Computed density and volume per atom for crystals that contain oxygen

For 13 crystals that contain oxygen, the table gives the density and volume per atom as obtained from PBE+D4 calculations carried out with the unnamed plane-wave code. No calculation enters the mean atomic mass. It follows from the formula of each crystal.

| crystal | mean atomic mass (u) | density (g/cm³) | volume per atom (Å³) |
|---|---|---|---|
| GdO (zinc blende) | 86.62 | 7.5 | 19.2 |
| HfIn4SiO6 (C2) | 63.49 | 6.9 | 15.2 |
| PbHNO4 (P1) | 40.89 | 4.8 | 14.0 |
| CaO (rock salt) | 28.04 | 3.4 | 13.8 |
| BaTiO3 (P4mm) | 46.64 | 5.9 | 13.0 |
| KTaO3 (cubic perovskite) | 53.61 | 6.9 | 12.9 |
| SnO2 (rutile) | 50.24 | 6.8 | 12.3 |
| HfO2 (fluorite) | 70.16 | 10.7 | 10.9 |
| TiO2 (rutile) | 26.62 | 4.2 | 10.4 |
| TiO2 (P4_2/mnm) | 26.62 | 4.2 | 10.4 |
| CoO (R-3m) | 37.47 | 6.7 | 9.3 |
| CoO (WC type) | 37.47 | 6.7 | 9.3 |
| Li2O (antifluorite) | 9.96 | 2.0 | 8.1 |

The largest volume per atom in the table belongs to GdO (19.2 Å³), the smallest to Li2O (8.1 Å³). There is a general tendency in the table for the mean atomic mass to be higher when the volume per atom is larger. The trend does not hold for PbHNO4 and HfO2. With 14.0 Å³, PbHNO4 has the larger volume per atom (against 10.9 Å³ for HfO2), but its mean atomic mass is lower: 40.89 u against 70.16 u. One more exception involves CaO and SnO2. If we compare the two, the volume per atom of CaO is larger, 13.8 Å³ against 12.3 Å³. Its mean atomic mass, however, is lower: 28.04 u for CaO and 50.24 u for SnO2.